## The volume per atom and density of crystals of space group I4mm

With MEAM in LAMMPS, the volume per atom and density were calculated for 7 crystals of space group I4mm, and the table collects the results. Only the mean atomic mass is taken directly from the formula.

| crystal | mean atomic mass (u) | volume per atom (Å³) | density (g/cm³) |
|---|---|---|---|
| MnFeNi | 56 | 11.77 | 7.968 |
| Mn4Fe8CoNi3 | 56 | 11.73 | 7.973 |
| MnFeCo | 57 | 11.61 | 8.090 |
| Fe2Co2Ni | 58 | 11.36 | 8.428 |
| FeCoNi | 58 | 11.34 | 8.467 |
| Fe2CoNi2 | 58 | 11.34 | 8.435 |
| Fe2Co3Ni2 | 58 | 11.26 | 8.555 |

Of the crystals listed, MnFeNi has the largest volume per atom, at 11.77 Å³, and Fe2Co3Ni2 the smallest volume per atom, at 11.26 Å³. A higher density mostly goes with a smaller volume per atom.

Density is fixed by two quantities, the mean atomic mass and the volume per atom. Taking their ratio in u per Å³ and multiplying by 1.6605 converts it to g/cm³. Averaged over the 3 crystals that contain manganese, the volume per atom is 11.70 Å³, against 11.32 Å³ for the rest.